**Calculated longitudinal speed of sound and Poisson's ratio of crystals that contain zirconium**

MACE calculations with MACE-MPA-0 provided the longitudinal speed of sound and Poisson's ratio of the 7 crystals that contain zirconium in the table. The column of mean atomic mass depends only on the formula of each crystal, not on the calculations.

```
crystal       structure  longitudinal speed of sound (km/s)  mean atomic mass (u)  Poisson's ratio
ZrVMoSi6             P2                                 8.1                    45            0.224
Zr3HfSi3Ge           Pm                                 6.2                    76            0.224
ZrHf3Al12          Amm2                                 6.3                    59            0.226
Ba2ZrPbO6        P4/mmm                                 5.5                    67            0.272
Zr4HfSe10          R-3m                                 4.5                    89            0.282
KZr2AlO6          Fm-3m                                 7.4                    34            0.321
ZrC         zinc blende                                 6.8                    52            0.370
```

The longitudinal speed of sound tends to fall as the mean atomic mass rises across the table. Although ZrVMoSi6 has a higher mean atomic mass than KZr2AlO6 (45 u and 34 u), its longitudinal speed of sound of 8.1 km/s is higher than the 7.4 km/s of KZr2AlO6. The 3 crystals in the table that contain hafnium differ in mean longitudinal speed of sound from the others: 5.7 km/s compared with 7.0 km/s.